Calculated change in volume per atom and distance to the site's neighbours across point defects in crystals that contain germanium

For 14 point defects in crystals that contain germanium, we calculated change in volume per atom and distance to the site's neighbours with GFN1-xTB as implemented in tblite 0.8.0, and the results are collected below.

| crystal | crystal structure | defect | change in volume (%) | mean distance to neighbours (Å) |
|---|---|---|---|---|
| Si7Ge3 | Imm2 | 7.14% Ga | 1.749 | 2.525 |
| GeC | P3m1 | N-doped, cell of 30 atoms | 1.728 | 2.092 |
| SiGe | zinc blende | 12.5% Ga | 1.635 | 2.520 |
| Ge3Sn2 | Cm | 5.56% Sb | 1.168 | 2.807 |
| Si5Ge3 | R3m | Al-doped, cell of 32 atoms | 1.156 | 2.475 |
| SiGe4Sn | P3m1 | Ga-doped, cell of 24 atoms | 0.882 | 2.536 |
| Ge | R-3m | 6.25% Ga, +1.6% biaxial strain in the (111) plane | 0.608 | 2.531 |
| GeSn | Imm2 | 10% As | 0.149 | 2.667 |
| GeC7 | P-43m | Si-doped, cell of 64 atoms | −0.304 | 1.777 |
| Si3Ge | Pmm2 | P-doped, +1% biaxial strain in the (100) plane, cell of 32 atoms | −0.482 | 2.379 |
| SiGe6Sn5 | P31m | P-doped, cell of 36 atoms | −0.664 | 2.552 |
| Si3Ge5Sn2 | Imm2 | 4% P | −1.028 | 2.412 |
| Ge5Sn3 | Pm | 16.7% Ga | −1.389 | 2.520 |
| SiGeSn | P3m1 | 25% Ga | −1.407 | 2.549 |

Sorting the table by change in volume per atom does not bring the distance to the site's neighbours into any clear order. Taking the 7 crystals that contain tin on their own gives a mean distance to the site's neighbours of 2.578 Å, against 2.328 Å for the others.